The table below lists the minimum direct gap, lattice parameter a and density of 9 crystals of space group P6_3mc that contain sulfur, as calculated with r2SCAN+D3(BJ)-ATM in the unnamed plane-wave code.

```
crystal  minimum direct gap (eV)  a (Å)  density (g/cm³)
MgS                         4.21   4.00             2.09
AlS                         2.78   3.56             2.24
GaS                         2.27   3.58             3.89
ZnS                         2.77   3.80             4.18
SnS2                        1.90   3.66             4.35
ZnIn2S4                     0.54   3.88             4.40
InS                         1.26   3.88             4.58
MoSeS                       1.62   3.24             5.92
WSeS                        1.76   3.24             8.40
```

The table showed a tendency for the minimum direct gap to be smaller in crystals where the density was higher. This tendency did not hold for WSeS and ZnIn2S4. Although WSeS had the higher density (8.40 g/cm³ against 4.40 g/cm³), its minimum direct gap of 1.76 eV was larger than the 0.54 eV of ZnIn2S4. The density increased steadily along the series AlS 2.24 g/cm³, GaS 3.89 g/cm³, InS 4.58 g/cm³, in which a single element was replaced by the one below it in the same group.